We calculated the densities of 19 crystals that contain iodine. The method was PBE, and the program was VASP. The mean atomic mass in the table comes from the formula alone. No calculation was needed for it.

```
crystal	structure	density (g/cm³)	mean atomic mass (u)
TlCuI3	cubic perovskite	6.3	129.73
Ag2I3	P-3m1	6.1	119.29
Ga2I	cubic Laves	5.4	88.78
AgSn2SeI3	P4mm	4.8	114.99
SrPrI	P-6m2	4.8	118.48
NbTeI2	P4/mmm	4.5	118.58
SrGaI3	cubic perovskite	4.4	107.61
AgSn2SeI3	Cmmm	4.3	114.99
Si2I	P4/mmm	4.3	61.02
CsSnI3	cubic perovskite	4.3	126.46
KTmI4	P2/m	4.2	119.27
ScTeI4	Cmmm	4.0	113.36
NaI	C2/c	3.6	74.95
InAg2I3	P6/mmm	3.4	118.54
CaI3	P4/mmm	3.3	105.19
Li2ICl	P4/mmm	3.2	44.06
Cs2I	antifluorite	3.0	130.91
CsI	zinc blende	2.6	129.91
Al3Si2I	Cmmm	2.5	44.00
```

Of all crystals listed, TlCuI3 has the highest density (6.3 g/cm³). Al3Si2I has the lowest density (2.5 g/cm³). Mean atomic mass and density show no clear relation in this table. Compare Ag2I3 and NbTeI2. Their mean atomic masses are 119.29 u and 118.58 u, nearly equal. Their densities are 6.1 g/cm³ and 4.5 g/cm³, clearly different.

Measured volumes are usually slightly smaller than those from PBE. The calculated densities are correspondingly slightly lower than measured ones.